This table contains 7 crystals of space group P4/mmm. Their elastic constant C11, minimum optical phonon frequency and maximum zone-centre phonon frequency without LO shift were computed with PET-OMat-S in UPET.

```
crystal   C11 (GPa)  min. optical phonon at Γ (cm⁻¹)  max. phonon at Γ, no LO shift (cm⁻¹)
Mn2NiPd       177.2                           124.32                                231.83
CoNi3         155.5                           203.15                                249.54
Mg4As2Se       96.8                            46.40                                281.84
LaVN2         205.5                          -362.64                                533.16
HfTiB2        248.8                           162.39                                612.95
K2ZrWO6       363.1                          -111.82                                778.46
WTeO6         562.1                            53.19                                895.02
```

Crystals with a higher elastic constant C11 tend to have a higher maximum zone-centre phonon frequency without LO shift as well. The tendency is not followed by Mn2NiPd and Mg4As2Se. Although the elastic constant C11 of Mn2NiPd is higher (177.2 GPa against 96.8 GPa), its maximum zone-centre phonon frequency without LO shift is lower than that of Mg4As2Se (231.83 cm⁻¹ against 281.84 cm⁻¹). The elastic constant C11 ranges from 96.8 GPa for Mg4As2Se to 562.1 GPa for WTeO6. A negative entry in the table of phonon frequencies is to be read as an imaginary frequency. Such a frequency indicates that the structure, in this form, is not stable.